# Crystals of space group P-3m1: calculated volume per atom and density

For 10 crystals of space group P-3m1, the volume per atom and density listed here were calculated with PBEsol, using VASP 6.6.1. Only the mean atomic mass was not calculated, since it follows directly from the formula.

| crystal | volume per atom (Å³) | density (g/cm³) | mean atomic mass (u) |
|---|---|---|---|
| Ni2Ge3 | 14.35 | 7.761 | 67.1 |
| Al3Rh2Ru | 13.08 | 8.203 | 64.6 |
| Hf2Ti2AlN3 | 12.25 | 8.841 | 65.2 |
| Cu2AuCl3 | 16.99 | 7.013 | 71.7 |
| ZrTaWC3 | 11.22 | 12.136 | 82.0 |
| FeCoPd | 12.33 | 9.927 | 73.7 |
| Mg2CdBi2 | 28.19 | 6.822 | 115.8 |
| ZrPb2O6 | 12.07 | 9.196 | 66.8 |
| Ti3NiRh2 | 14.06 | 8.035 | 68.0 |
| La2CdPd4Pb | 21.52 | 9.868 | 127.9 |

Between ZrTaWC3 and Mg2CdBi2 lies the full spread in volume per atom, from 11.22 Å³ to 28.19 Å³. Where the density is higher, the volume per atom is usually smaller.

One exception is La2CdPd4Pb: its density is higher than that of Al3Rh2Ru (9.868 g/cm³ against 8.203 g/cm³), yet its volume per atom, 21.52 Å³, is larger than that of Al3Rh2Ru, 13.08 Å³. La2CdPd4Pb is the denser of the two despite its larger volume per atom, because its atoms are heavier on average (127.9 u against 64.6 u for Al3Rh2Ru). FeCoPd and La2CdPd4Pb have nearly the same density (9.927 g/cm³ and 9.868 g/cm³) but clearly different volumes per atom (12.33 Å³ and 21.52 Å³).